This section reports the density of states near the Fermi level and work function of 6 films with (001) faces that contain carbon. The values were calculated with GPAW 26.7.0, using LDA. These calculations start from structures relaxed with a different method, r2SCAN.

| crystal | crystal structure | film | DOS within 0.2 eV of the Fermi level (states/eV per atom) | work function (eV) |
|---|---|---|---|---|
| YC2(001) | I4/mmm | 9.2 Å | 0.37 | 4.7 |
| Ta2NbC3(001) | Cmcm | 8.9 Å | 0.36 | 4.0 |
| ZrTa2C3(001) | I4/mmm | 20.3 Å | 0.36 | 4.1 |
| TiTa2C3(001) | Immm | 18.7 Å | 0.34 | 4.3 |
| TaC(001) | rock salt | 8.9 Å | 0.31 | 3.9 |
| Hf2NbC3(001) | I4/mmm | 6.8 Å | 0.29 | 3.8 |

In general, the density of states near the Fermi level is higher where the work function is larger. Compare TiTa2C3(001) and Ta2NbC3(001): the work function is larger for TiTa2C3(001) (4.3 eV against 4.0 eV), whereas the density of states near the Fermi level of TiTa2C3(001) is lower (0.34 states/eV per atom against 0.36 states/eV per atom). This does not follow the tendency. The densities of states near the Fermi level range from 0.29 states/eV per atom for Hf2NbC3(001) to 0.37 states/eV per atom for YC2(001).